**Computed mean nearest-neighbour distance and surface energy of films with (10-10) faces**

In the following table you will find 7 films with (10-10) faces together with their mean nearest-neighbour distance and surface energy. All of these numbers were calculated with PBEsol in SIESTA.

| crystal | crystal structure | film | mean nearest-neighbour distance (Å) | surface energy (J/m²) |
|---|---|---|---|---|
| Pd(10-10) | hcp | 9.4 Å | 2.681 | 1.8 |
| InAlN2(10-10) | R-3m | 5.4 Å | 1.968 | 2.1 |
| LiAg3(10-10) | P6_3/mmc | 9.8 Å | 2.772 | 1.1 |
| PtBi(10-10) | NiAs type | 15.1 Å | 2.787 | 0.9 |
| NiCu(10-10) | R-3m | 5.7 Å | 2.404 | 2.8 |
| HfN(10-10) | NiAs type | 5.5 Å | 2.164 | 2.4 |
| CoCuSn2(10-10) | P-3m1 | 3.4 Å | 2.520 | 1.4 |

As a tendency, the mean nearest-neighbour distance falls as the surface energy rises in this table. NiCu(10-10) and InAlN2(10-10) go against this: with 2.8 J/m² against 2.1 J/m², NiCu(10-10) has the higher surface energy, while its mean nearest-neighbour distance (2.404 Å) is larger than that of InAlN2(10-10) (1.968 Å). Of all the crystals here, NiCu(10-10) has the highest surface energy (2.8 J/m²), while PtBi(10-10) has the lowest (0.9 J/m²).